The following table covers 12 crystals that contain scandium. The Debye temperature, refractive index, shear modulus and minimum direct gap given there were calculated in the unnamed code with PBEsol.

```
crystal             elastic Debye temperature (K)  long-wavelength refractive index  shear modulus (GPa)  minimum direct gap (eV)
ScTaPb2O6 (P2_1/c)                            382                              2.60                   68                    2.564
Sc5GaN6 (P-6m2)                               588                              2.77                   70                    1.540
LuScF6 (P2/m)                                 402                              1.63                   43                    5.052
Sc2AlIn2N5 (R3m)                              644                              2.93                  117                    2.216
Sc4InN5 (C2/m)                                754                              3.17                  141                    1.312
Sc2GaIn2N5 (Cm)                               588                              3.06                  107                    1.926
Sc2Ga2InN5 (C2/m)                             635                              3.03                  115                    2.001
ScAl2InO6 (Cm)                                451                              2.01                   42                    3.244
Sc2GaIn2N5 (R-3m)                             570                              3.06                  100                    1.746
ScAl3O6 (R-3)                                 857                              1.89                  116                    5.246
Sc2TiSnO7 (Cm)                                456                              2.05                   43                    4.240
YSc2Al2N5 (R-3m)                              800                              2.99                  134                    1.334
```

Crystals with a higher Debye temperature tend, on the whole, to have a higher shear modulus as well. This does not hold for ScAl2InO6 and ScTaPb2O6. The Debye temperature of ScAl2InO6 is higher, at 451 K against 382 K, but its shear modulus is lower, at 42 GPa against 68 GPa. The 7 crystals that contain nitrogen have a mean shear modulus of 112 GPa, the others one of 62 GPa.